## Sheets that contain sulfur: ionisation energy, band gap and electron affinity

Below are ionisation energy, band gap and electron affinity for 6 sheets that contain sulfur. Every value is a calculated result. The calculations used PBE+D3 and were run in PySCF 2.15.1. PBE+D3(BJ) was used for an earlier relaxation of the crystal structures.

```
crystal	form	ionisation energy (eV)	band gap (eV)	electron affinity (eV)
GaS	2 layers	5.85	2.072	3.776
Sb4Se3S3	2 layers	5.13	0.908	4.225
GaInSeS	single layer	5.80	1.357	4.442
InS	3 layers	6.11	1.135	4.973
Sb2S3	3 layers	5.73	0.411	5.320
SnS2	2 layers	6.76	1.437	5.322
```

Sorting by band gap gives a rough picture of the ionisation energy. Crystals with a larger band gap mostly also have a higher ionisation energy. Compare GaS with InS. The band gap is 2.072 eV for GaS and 1.135 eV for InS, so it is larger for GaS. The ionisation energy is 5.85 eV for GaS and 6.11 eV for InS, which is lower for GaS. The band gap ranges from 0.411 eV for Sb2S3 to 2.072 eV for GaS.